The values of electron affinity, ionisation energy and band gap in the table come from LDA calculations in CP2K on 10 films with (110) faces. A relaxation with PBEsol precedes these calculations and fixes the structures.

| crystal | crystal structure | film | electron affinity (eV) | ionisation energy (eV) | band gap (eV) |
|---|---|---|---|---|---|
| InCuTe2(110) | I-42d | 8.7 Å | 4.114 | 4.861 | 0.7 |
| CdF2(110) | fluorite | 15.2 Å | 5.199 | 7.770 | 2.6 |
| InAlN2(110) | I-42d | 6.6 Å | 4.600 | 5.583 | 1.0 |
| Cs2InAgF6(110) | Fm-3m | 9.6 Å | 4.425 | 6.331 | 1.9 |
| ZnS(110) | zinc blende | 5.7 Å | 3.795 | 6.049 | 2.3 |
| KF(110) | rock salt | 15.0 Å | 1.043 | 5.905 | 4.9 |
| NaAgCl2(110) | P4/mmm | 11.0 Å | 4.169 | 5.299 | 1.1 |
| CsBrF(110) | I4/mmm | 9.1 Å | 3.365 | 5.858 | 2.5 |
| InCuSe2(110) | I-42d | 12.2 Å | 4.704 | 5.104 | 0.4 |
| GaN(110) | zinc blende | 11.1 Å | 4.575 | 6.092 | 1.5 |

Crystals with a larger band gap mostly have a higher ionisation energy as well. KF(110) and Cs2InAgF6(110) run against this tendency: KF(110) has the larger band gap of the two (4.9 eV against 1.9 eV), yet its ionisation energy, 5.905 eV, is lower than that of Cs2InAgF6(110), 6.331 eV. The band gap reaches its maximum for KF(110) (4.9 eV) and its minimum for InCuSe2(110) (0.4 eV).